### Calculated band gap, work function and surface energy for films with (100) faces

VASP 6.6.1 was used to calculate band gap, work function and surface energy at the r2SCAN level for 13 films with (100) faces, and the table reports the values obtained.

```
crystal          crystal structure    film  band gap (eV)  work function (eV)  surface energy (J/m²)
IrRu3(100)                    Imm2   4.1 Å           0.00                 4.6                    3.3
Ti5MoN6(100)                  C2/m   8.9 Å           0.00                 3.2                    2.8
RuB2(100)                     Pmmn   8.6 Å           0.00                 5.0                    2.7
NbWSi4(100)                   Cmmm   6.9 Å           0.00                 4.2                    2.3
NbAsP(100)                    C2/m  11.9 Å           0.00                 3.7                    2.2
CoIrSiGe(100)                 P2_1   9.2 Å           0.00                 4.6                    1.6
Ti3MoSi2C6(100)                 C2   9.7 Å           0.00                 3.9                    1.6
Al2Cu(100)                  I4/mcm  12.0 Å           0.00                 4.5                    1.5
AlCuAg(100)                   I4mm   7.8 Å           0.00                 4.1                    1.4
NiPdGe2(100)                Pmn2_1   7.0 Å           0.00                 4.6                    1.4
KLaNb2O6(100)                I-42m  11.3 Å           0.00                 2.8                    1.3
GaNiPdAs(100)               Pmn2_1   7.0 Å           0.00                 4.8                    1.2
BaPdSiGe2(100)                I4mm   6.8 Å           0.00                 3.6                    0.8
```

In this set of crystals, surface energy shows no clear dependence on work function. The highest surface energy in the table belongs to IrRu3(100) (3.3 J/m²), the lowest to BaPdSiGe2(100) (0.8 J/m²). Mean surface energy: 1.1 J/m² for the 3 crystals that contain palladium, 2.1 J/m² for the remaining crystals.